## Computed mean nearest-neighbour distance, electron affinity and ionisation energy of films that contain tin

The table lists 6 films that contain tin. For each, the mean nearest-neighbour distance, electron affinity and ionisation energy come from PBEsol calculations run in VASP.

```
crystal         crystal structure    film  mean nearest-neighbour distance (Å)  electron affinity (eV)  ionisation energy (eV)
SnO2(0001)                 P3_121   6.3 Å                                1.979                    6.44                     7.9
SnS(010)                     Pnma   8.1 Å                                2.555                    4.06                     5.1
PbSnS2(010)                  Amm2  10.3 Å                                2.586                    3.98                     4.8
CdSnAsP(11-20)                R3m   4.2 Å                                2.479                    4.20                     5.3
GeSnO4(100)                 I-4m2   3.9 Å                                1.864                    5.41                     7.7
SnSe(001)               rock salt  14.9 Å                                2.843                    4.00                     4.1
```

Of the crystals in the table, SnO2(0001) has the highest ionisation energy, 7.9 eV, and SnSe(001) the lowest ionisation energy, 4.1 eV. On the whole, the electron affinity is larger where the ionisation energy is higher. Not every pair follows the tendency. PbSnS2(010) has a higher ionisation energy than SnSe(001) (4.8 eV against 4.1 eV), yet its electron affinity of 3.98 eV is smaller than the 4.00 eV of SnSe(001).